## Results for crystals that contain tin: band gaps

The table lists the band gaps of 9 crystals that contain tin, calculated with DD-PBE0 in VASP 6.6.1. A relaxation with r2SCAN precedes these calculations and supplies the crystal structures. The mean atomic mass in the table follows from the formula and is not a calculated result.

```
crystal	band gap (eV)	mean atomic mass (u)
Mg2TiSnO6 (R3)	5.62	31.1
Mg2GeSnO6 (R3)	6.15	33.6
MgTiZnSnO6 (R3)	5.08	35.2
TiZn2SnO6 (R3)	4.67	39.3
Mg2GeSnS6 (R3)	1.91	43.2
SrCaSn2O6 (P4/mmm)	3.86	46.1
SnO2 (rutile)	3.18	50.2
SnO2 (Pbca)	3.48	50.2
SnO2 (I4_1/amd)	3.94	50.2
```

- Where the band gap is larger, the mean atomic mass is mostly lower.
- Counter to this tendency, the mean atomic mass of SnO2 (I4_1/amd) (50.2 u) is higher than that of Mg2GeSnS6 (43.2 u), even though the band gap of SnO2 (I4_1/amd) is larger (3.94 eV vs 1.91 eV).
- Mg2GeSnO6 has the largest band gap in the table, at 6.15 eV, and Mg2GeSnS6 the smallest, at 1.91 eV.